This table collects calculated density of states near the Fermi level and Fermi velocity for 11 crystals that contain germanium. The method throughout is PBE, and the program is ABINIT 10.8.3. Before these calculations, the structures had been relaxed with another method, PBEsol. The mean atomic mass listed here follows from the formula alone and is not an output of the calculations.

| crystal | mean atomic mass (u) | DOS within 0.2 eV of the Fermi level (states/eV per atom) | mean Fermi velocity (×10⁵ m/s) |
|---|---|---|---|
| Ti2SiGe (P2/m) | 49.1 | 0.6 | 3.5 |
| Ti2SiGe (C2/m) | 49.1 | 0.6 | 3.7 |
| TaGe (zinc blende) | 126.8 | 0.8 | 3.9 |
| TiTaSiGe (Pmm2) | 82.4 | 0.6 | 5.0 |
| GeSnPb2 (P3m1) | 151.4 | 0.6 | 5.9 |
| GeSn2C (Cm) | 80.5 | 0.4 | 6.1 |
| GeSnCS (R3m) | 58.9 | 0.3 | 7.1 |
| GaGeSn2 (Cm) | 94.9 | 0.4 | 9.4 |
| GeSn2Sb (Cm) | 108.0 | 0.4 | 9.4 |
| SiGe (NiAs type) | 50.4 | 0.4 | 11.3 |
| SiGe (I-4m2) | 50.4 | 0.4 | 13.4 |

Of the crystals listed, SiGe (I-4m2) has the highest Fermi velocity, at 13.4 ×10⁵ m/s, and Ti2SiGe (P2/m) has the lowest Fermi velocity, at 3.5 ×10⁵ m/s. The Fermi velocity and the density of states near the Fermi level tend to run in opposite directions here. Where the Fermi velocity is higher, the density of states near the Fermi level is mostly lower. Compare SiGe (NiAs type) with GeSnCS: the Fermi velocity of SiGe (NiAs type) is higher (11.3 ×10⁵ m/s against 7.1 ×10⁵ m/s), while its density of states near the Fermi level is higher (0.4 states/eV per atom against 0.3 states/eV per atom). This runs against the tendency. Averaged over the 3 crystals that contain titanium, the Fermi velocity is 4.1 ×10⁵ m/s, compared with 8.3 ×10⁵ m/s for the rest.